Listed below are 6 crystals of space group P-31m together with their lattice parameter a, formation energy and minimum direct gap. These quantities were computed with r2SCAN+D3(BJ), and the calculations were run in the unnamed code.

```
crystal,a (Å),formation energy (eV/atom),minimum direct gap (eV)
Li2SnF6,4.8973,-3.0203,6.42
ScSiSe3,6.4780,-1.2266,1.40
ScSiS3,6.1928,-1.4832,1.35
YSiTe3,7.2493,-0.9177,1.33
ScSiTe3,7.0131,-0.8139,1.20
GeBiTe3,7.3582,-0.1886,0.58
```

The values of the formation energy span the interval between -3.0203 eV/atom, found for Li2SnF6, and -0.1886 eV/atom, found for GeBiTe3. The table shows a tendency for the formation energy to decrease as the minimum direct gap increases, such that crystals with a larger minimum direct gap mostly have a lower formation energy. ScSiSe3 and ScSiS3 do not follow the tendency. The minimum direct gap is 1.40 eV for ScSiSe3 and 1.35 eV for ScSiS3, so larger for ScSiSe3, while the formation energy of ScSiSe3 (-1.2266 eV/atom) is higher than that of ScSiS3 (-1.4832 eV/atom). A comparison of averages gives a mean formation energy of -0.6401 eV/atom for the 3 crystals that contain tellurium, against -1.9100 eV/atom for all other entries.